## Crystals that contain sulfur compared by minimum direct gaps

For 17 crystals that contain sulfur we computed the minimum direct gaps at the LAK level in VASP. The results are given in the following table. All calculations start from structures relaxed with PBEsol. The mean atomic mass column is derived from the formula alone and is not part of the computed results.

| crystal | structure | minimum direct gap (eV) | mean atomic mass (u) |
|---|---|---|---|
| Mg3Zn3Se5S | P3m1 | 2.767 | 58.00 |
| Zn3HgS4 | Cm | 2.062 | 65.62 |
| Pb3SeS2 | P-3m1 | 0.931 | 127.45 |
| Mg3Hg5SeS7 | P3m1 | 0.534 | 86.20 |
| HgPbSeS | P3m1 | 0.886 | 129.71 |
| CdPb2SeS2 | P-3m1 | 1.472 | 111.65 |
| LiLu4InS8 | F-43m | 1.693 | 77.01 |
| InBiS3 | P2_1/m | 2.225 | 84.00 |
| Pb6Te3Se2S | C2/m | 1.066 | 151.33 |
| Lu2HgS4 | spinel | 1.035 | 96.97 |
| Lu2CdS4 | spinel | 2.025 | 84.37 |
| PbS | rock salt | 0.968 | 119.63 |
| Zn3HgTe2S2 | P3m1 | 0.508 | 89.51 |
| ZrHf3S8 | P-4m2 | 1.278 | 73.60 |
| ScCuS2 | P3m1 | 1.871 | 43.16 |
| Lu2SO2 | P-3m1 | 3.999 | 82.80 |
| Mg3CdS4 | P3m1 | 3.251 | 39.20 |

Broadly speaking, the crystals whose mean atomic mass is higher are the ones whose minimum direct gap is smaller. For Pb6Te3Se2S against Zn3HgTe2S2 it works the other way: the higher mean atomic mass belongs to Pb6Te3Se2S (151.33 u against 89.51 u), but the minimum direct gap of Pb6Te3Se2S is larger (1.066 eV against 0.508 eV). For the minimum direct gap, the range runs from 0.508 eV for Zn3HgTe2S2 up to 3.999 eV for Lu2SO2.

Whether all of these crystals can be made is not something these calculations show, and a few exist only on paper.